# Computed formation energy and volume per atom in crystals that contain osmium

The table below lists the formation energy and volume per atom of 20 crystals that contain osmium, which I calculated with PBE in the unnamed code.

```
crystal	formation energy (eV/atom)	volume per atom (Å³)
LiOsGe2O6 (Fm-3m)	-0.8872	11.444
Ca2CuOsO6 (Fm-3m)	-1.6077	12.108
K2OsMoO6 (P4/mmm)	-1.6585	12.157
LiOsSn2O6 (Fm-3m)	-1.1327	12.281
LiOsPb2O6 (Fm-3m)	-1.2206	12.709
NaCa2OsO6 (Fm-3m)	-1.8101	12.918
Al2Os6C (P4/mmm)	0.2475	13.733
Ta4Fe2IrOs (R-3m)	-0.2607	15.601
LaOs4P12 (Im-3)	-0.6448	15.860
HfOs2 (P6_3/mmc)	-0.3872	16.781
ZrOs (CsCl type)	-0.5488	17.674
OsSbP (Pmn2_1)	-0.2191	18.340
LaOs4As12 (Im-3)	-0.3582	18.939
NiOs3Sb3As5 (Pm)	-0.0853	19.026
OsBiP (Pmn2_1)	-0.0078	19.648
YOs4Sb12 (Im-3)	-0.1003	24.571
LaOs4Sb12 (Im-3)	-0.1775	24.639
EuOs4Sb12 (Im-3)	-0.1330	24.686
CaOs4Sb12 (Im-3)	-0.0958	24.697
SrOs4Sb12 (Im-3)	-0.1267	24.797
```

Broadly, I see formation energy and volume per atom rising and falling together here, in the sense that a higher formation energy tends to come with a larger volume per atom. Compare Al2Os6C and LaOs4Sb12. The formation energy is 0.2475 eV/atom for Al2Os6C and −0.1775 eV/atom for LaOs4Sb12, the volume per atom 13.733 Å³ and 24.639 Å³. Here the crystal with the higher formation energy has the smaller volume per atom, contrary to the trend. Another exception I want to point out is LiOsGe2O6 against NaCa2OsO6: LiOsGe2O6 has the higher formation energy (−0.8872 eV/atom versus −1.8101 eV/atom), but its volume per atom of 11.444 Å³ is smaller than the 12.918 Å³ of NaCa2OsO6. The mean volume per atom is 22.965 Å³ for the 7 crystals that contain antimony and 14.758 Å³ for all others. If we sort the table by volume per atom, LiOsGe2O6 comes at one end with 11.444 Å³ and SrOs4Sb12 at the other with 24.797 Å³. The volume per atom grows steadily along LaOs4P12 15.860 Å³, LaOs4As12 18.939 Å³, LaOs4Sb12 24.639 Å³, as the changing element moves down its group.

Calculations of this kind leave open whether each of these crystals can be made. A few exist only on paper.